Below you'll find volume per atom, minimum optical phonon frequency and Debye temperature for 11 crystals of three elements. These are calculated values. I used UPET 0.3.1 with PET-OMat-S.

```
crystal           volume per atom (Å³)  min. optical phonon at Γ (cm⁻¹)  elastic Debye temperature (K)
ZrTi3Si4 (Pm)                    15.70                           159.38                            582
Co2NiPt (P4/mmm)                 12.19                           129.52                            406
TiNbCo2 (P4/mmm)                 13.61                           127.20                            393
Mn2NiCu (R3m)                    11.02                            97.61                            480
Zn3Ni3Ge2 (Pm)                   13.04                            86.26                            282
Ta3SiGe5 (C2)                    16.17                            85.63                            392
TiGeC2 (P6_3mc)                  12.88                            80.24                            546
Co3AuSn4 (C2/m)                  18.54                            63.82                            246
Zn2TeS (P-4m2)                   24.68                            63.80                            261
Ni7IrSi8 (Cm)                    12.46                            56.49                            457
NbInBi (Cc)                      24.14                            44.13                            229
```

For volume per atom, Zn2TeS is at the top with 24.68 Å³. Mn2NiCu is at the bottom with 11.02 Å³. If you sort by Debye temperature, the volume per atom mostly drops as you go. A higher Debye temperature tends to mean a smaller volume per atom. It doesn't hold for every pair. ZrTi3Si4 has a Debye temperature of 582 K and Co2NiPt one of 406 K. Still, the volume per atom of ZrTi3Si4 (15.70 Å³) is larger than that of Co2NiPt (12.19 Å³). The 4 crystals that contain nickel have a mean volume per atom of 12.18 Å³. The others average 17.96 Å³.